### Computed maximum shift of a host atom and outward shift of the neighbours of point defects in crystals that contain indium

We compute the maximum shift of a host atom and outward shift of the neighbours of 15 point defects in crystals that contain indium with PBEsol, using VASP, and collect the results in the table.

```
crystal     crystal structure                                                      defect  max. shift of a host atom (Å)  mean outward shift of neighbours (Å)
AlGa2In2P5                 Cm   P vacancy (next to 1 Al, 2 Ga and 1 In), cell of 29 atoms                            0.8                                −0.163
GaInAsP                   R3m                                In vacancy, cell of 27 atoms                            0.6                                −0.455
Mg2Al3InO8               R-3m                                Al vacancy, cell of 27 atoms                            0.3                                 0.208
Al2GaIn2N5                R3m           Al-on-In antisite (site 1 of 2), cell of 30 atoms                            0.2                                −0.200
ScAlGaInO6                 R3                         In-on-Al antisite, cell of 40 atoms                            0.2                                 0.167
Al4GaInN6                P3m1           In-on-Al antisite (site 1 of 4), cell of 36 atoms                            0.2                                 0.200
Sc6InN7                  R-3m                  Sc vacancy (site 1 of 3), cell of 41 atoms                            0.2                                 0.155
GaInAg2O4                P2/m                         In-on-Ga antisite, cell of 32 atoms                            0.2                                 0.140
GaIn4As5                  R3m           Ga-on-In antisite (site 1 of 4), cell of 30 atoms                            0.2                                −0.137
GaIn5P6                 P-4m2           Ga-on-In antisite (site 1 of 3), cell of 24 atoms                            0.1                                −0.139
GaIn3As3P                Pmm2  Ga-on-In antisite (next to 3 As and 1 P), cell of 32 atoms                            0.1                                −0.139
GaIn2Sb2As             Pmn2_1                         In-on-Ga antisite, cell of 24 atoms                            0.1                                 0.129
ScIn3              Cu3Au type                                Sc vacancy, cell of 31 atoms                            0.1                                −0.063
MnInNi2               Heusler                         In-on-Mn antisite, cell of 32 atoms                            0.0                                 0.045
In4As3P                  Amm2  As-on-In antisite (next to 2 As and 2 P), cell of 32 atoms                            0.0                                −0.018
```

The outward shift of the neighbours does not follow the maximum shift of a host atom in any clear way here. Of all entries, the Al vacancy in Mg2Al3InO8 has the largest outward shift of the neighbours, at 0.208 Å, and the In vacancy in GaInAsP has the smallest, at −0.455 Å. The mean outward shift of the neighbours reaches −0.183 Å among the 5 crystals that contain phosphorus and 0.064 Å among the rest.